Calculated with PBE in GPAW: maximum gap near the Fermi level and maximum atomic spin moment of 15 point defects in crystals that contain scandium. Geometries were taken from PBEsol relaxations done before these calculations.

```json
[
  {"crystal": "ScAl3O6", "crystal structure": "R3", "defect": "Al vacancy (site 2 of 3), cell of 39 atoms", "max. gap near the Fermi level (eV)": 4.8, "max. spin moment of an atom (μB)": 0.2},
  {"crystal": "LuSc2F9", "crystal structure": "Cmmm", "defect": "Lu interstitial, cell of 25 atoms", "max. gap near the Fermi level (eV)": 4.3, "max. spin moment of an atom (μB)": 0.2},
  {"crystal": "MgSc2O4", "crystal structure": "spinel", "defect": "Mg vacancy, cell of 27 atoms", "max. gap near the Fermi level (eV)": 3.6, "max. spin moment of an atom (μB)": 0.2},
  {"crystal": "ScAl2InO6", "crystal structure": "R3", "defect": "In vacancy, cell of 39 atoms", "max. gap near the Fermi level (eV)": 3.4, "max. spin moment of an atom (μB)": 0.3},
  {"crystal": "LaScO3", "crystal structure": "Pnma", "defect": "25% Ti", "max. gap near the Fermi level (eV)": 3.2, "max. spin moment of an atom (μB)": 0.6},
  {"crystal": "ScAl2GaN4", "crystal structure": "P3m1", "defect": "Zn-doped, cell of 32 atoms", "max. gap near the Fermi level (eV)": 2.7, "max. spin moment of an atom (μB)": 0.1},
  {"crystal": "ScGaBi2O6", "crystal structure": "R3", "defect": "Pb-doped, cell of 40 atoms", "max. gap near the Fermi level (eV)": 2.6, "max. spin moment of an atom (μB)": 0.2},
  {"crystal": "ScAl7N8", "crystal structure": "Cm", "defect": "7.14% Hg", "max. gap near the Fermi level (eV)": 2.5, "max. spin moment of an atom (μB)": 0.1},
  {"crystal": "ScGa3O6", "crystal structure": "Cm", "defect": "Ga vacancy (site 2 of 3), cell of 29 atoms", "max. gap near the Fermi level (eV)": 2.3, "max. spin moment of an atom (μB)": 0.4},
  {"crystal": "LuScTa2O8", "crystal structure": "P2", "defect": "Ir-doped, cell of 24 atoms", "max. gap near the Fermi level (eV)": 2.0, "max. spin moment of an atom (μB)": 1.1},
  {"crystal": "Sc3InO6", "crystal structure": "R3", "defect": "Pb-doped, cell of 40 atoms", "max. gap near the Fermi level (eV)": 2.0, "max. spin moment of an atom (μB)": 0.2},
  {"crystal": "ScNbPb2O6", "crystal structure": "Amm2", "defect": "16.7% N", "max. gap near the Fermi level (eV)": 1.8, "max. spin moment of an atom (μB)": 0.3},
  {"crystal": "ScGa2InO6", "crystal structure": "R3", "defect": "16.7% N", "max. gap near the Fermi level (eV)": 1.6, "max. spin moment of an atom (μB)": 0.3},
  {"crystal": "ScAlGa2N4", "crystal structure": "P-42m", "defect": "Pb-doped, cell of 32 atoms", "max. gap near the Fermi level (eV)": 1.4, "max. spin moment of an atom (μB)": 0.1},
  {"crystal": "ScTeCl", "crystal structure": "–", "defect": "8.33% Si, sheet", "max. gap near the Fermi level (eV)": 0.7, "max. spin moment of an atom (μB)": 0.2}
]
```

Of all entries, the Al vacancy in ScAl3O6 shows the largest maximum gap near the Fermi level (4.8 eV) and ScTeCl with 8.33% Si the smallest (0.7 eV). Here the maximum gap near the Fermi level varies without a clear connection to the maximum atomic spin moment.